This table summarises the Poisson's ratio, longitudinal speed of sound and bulk modulus of 13 crystals of space group Immm. Each value comes from a PET-OMat-S calculation run in UPET.

<table>
<tr><th>crystal</th><th>Poisson's ratio</th><th>longitudinal speed of sound (km/s)</th><th>bulk modulus (GPa)</th></tr>
<tr><td>Ni4PdSi10</td><td>0.3950</td><td>6.151</td><td>144</td></tr>
<tr><td>Ir3WO8</td><td>0.3351</td><td>5.895</td><td>254</td></tr>
<tr><td>AlMo3</td><td>0.3136</td><td>6.162</td><td>204</td></tr>
<tr><td>Ni2Mo</td><td>0.3049</td><td>6.057</td><td>221</td></tr>
<tr><td>In5Fe6Pb</td><td>0.3041</td><td>3.876</td><td>78</td></tr>
<tr><td>MnCoNi5Pt</td><td>0.2902</td><td>5.300</td><td>181</td></tr>
<tr><td>Ti2CrN3</td><td>0.2682</td><td>8.605</td><td>241</td></tr>
<tr><td>ScIn2N3</td><td>0.2627</td><td>6.505</td><td>168</td></tr>
<tr><td>HfTi2N3</td><td>0.2615</td><td>7.302</td><td>255</td></tr>
<tr><td>Ta4VC5</td><td>0.2587</td><td>6.505</td><td>306</td></tr>
<tr><td>HfTi2C3</td><td>0.2390</td><td>7.618</td><td>245</td></tr>
<tr><td>Sc3Al2N5</td><td>0.2043</td><td>9.956</td><td>210</td></tr>
<tr><td>HfTaB4</td><td>0.1690</td><td>6.997</td><td>268</td></tr>
</table>

Ni4PdSi10 tops the table for Poisson's ratio with 0.3950, while HfTaB4 comes last with 0.1690. As a rule, though not in every case, the Poisson's ratio is lower where the longitudinal speed of sound is higher.

Ni4PdSi10 and In5Fe6Pb go against this tendency. Ni4PdSi10 has the higher longitudinal speed of sound (6.151 km/s against 3.876 km/s), yet its Poisson's ratio is higher (0.3950 against 0.3041). The 3 crystals that contain hafnium have a mean Poisson's ratio of 0.2232, compared with 0.2937 for the rest.